For 10 crystals of three elements, the mean nearest-neighbour distance and elastic constant C44 were calculated with PBE+D3(BJ) in GPAW 26.7.0. The results follow. Mean atomic mass is determined by the formula and was not calculated.

| crystal | structure | mean atomic mass (u) | mean nearest-neighbour distance (Å) | C44 (GPa) |
|---|---|---|---|---|
| MgSnO2 | I4mm | 43.75 | 2.06 | 13.33 |
| TiSnS4 | P-3m1 | 49.14 | 2.50 | 12.55 |
| ZrSnS4 | P-3m1 | 56.36 | 2.57 | 11.65 |
| Mo3SnS8 | P-6m2 | 55.25 | 2.45 | 11.37 |
| HfSnS4 | P-3m1 | 70.91 | 2.56 | 11.01 |
| Ga2SeS | P3m1 | 62.62 | 2.42 | 10.65 |
| HfSnSe4 | P-3m1 | 102.18 | 2.70 | 10.64 |
| HfSnTe4 | P-3m1 | 134.60 | 2.91 | 8.80 |
| ZrSnTe4 | P-3m1 | 120.06 | 2.92 | 8.33 |
| ReSnS4 | P-6m2 | 72.19 | 2.49 | 4.00 |

The mean atomic mass and the elastic constant C44 broadly move in opposite directions across the table. HfSnTe4 and ReSnS4 depart from this. HfSnTe4 has the higher mean atomic mass (134.60 u against 72.19 u), yet its elastic constant C44 is higher (8.80 GPa against 4.00 GPa). MgSnO2 shows the highest elastic constant C44 of the set, 13.33 GPa, and ReSnS4 the lowest, 4.00 GPa.